For 7 crystals with the rutile structure, the band gap, density and mean nearest-neighbour distance were calculated with PBE using ABINIT. The results are given in the table below.

| crystal | band gap (eV) | density (g/cm³) | mean nearest-neighbour distance (Å) |
|---|---|---|---|
| CaI2 | 3.34 | 3.733 | 3.141 |
| CaBr2 | 4.42 | 3.205 | 2.914 |
| CaCl2 | 5.31 | 2.108 | 2.759 |
| IrS2 | 0.00 | 7.947 | 2.341 |
| RuO2 | 0.00 | 6.962 | 1.952 |
| MgF2 | 6.82 | 3.022 | 2.019 |
| ZnF2 | 3.49 | 4.697 | 2.065 |

In the series CaCl2 5.31 eV, CaBr2 4.42 eV, CaI2 3.34 eV, where only one element changed down a group, the band gap decreased at each step. On the whole, the band gap and the density moved in opposite directions: crystals whose band gap was larger mostly had a lower density. Compared with CaCl2, MgF2 had a larger band gap (6.82 eV against 5.31 eV) but a higher density (3.022 g/cm³ against 2.108 g/cm³), contrary to the trend. The band gaps from PBE are typically lower than those found by measurement.